Listed below are 15 crystals of space group Cm that contain selenium together with their lattice parameter b and density of states near the Fermi level, as calculated in GPAW at the PBE+D3(BJ) level.

```
crystal       b (Å)  DOS within 0.2 eV of the Fermi level (states/eV per atom)
ReMoSe4      3.2281                                                      0.412
Pt3Se5S      3.7387                                                      0.201
ZrMoTe2Se2   3.2129                                                      0.532
Hf3Te2Se3S   3.7154                                                      0.170
ReMo2Se3S3   3.1864                                                      0.463
Ta2NbTe4Se2  3.5236                                                      0.344
Hf3Te3Se2S   3.7715                                                      0.198
ZrSnSe3S     3.7515                                                      0.215
ReMoSe2S2    3.1699                                                      0.426
Ti2TeSe2S    3.4649                                                      0.319
ZrHfTaSe6    3.6141                                                      0.321
In2Sb2Te5Se  4.3086                                                      0.255
NbMoSe4      3.3549                                                      0.551
TaSbSe4      3.5534                                                      0.338
ZrHf2Te3Se3  3.7955                                                      0.216
```

The highest density of states near the Fermi level in the table belongs to NbMoSe4, at 0.551 states/eV per atom, and the lowest to Hf3Te2Se3S, at 0.170 states/eV per atom. As a general trend, a crystal with a larger lattice parameter b tends to have a lower density of states near the Fermi level.

Compare In2Sb2Te5Se with Hf3Te2Se3S. The lattice parameter b is 4.3086 Å for In2Sb2Te5Se and 3.7154 Å for Hf3Te2Se3S, so In2Sb2Te5Se has the larger lattice parameter b, but its density of states near the Fermi level is higher: 0.255 states/eV per atom against 0.170 states/eV per atom. If we separate out the 5 crystals that contain molybdenum, their mean density of states near the Fermi level comes to 0.477 states/eV per atom, compared with 0.258 states/eV per atom for the rest.

Calculations of this kind do not show whether all of these crystals can actually be made, and some of them exist only on paper.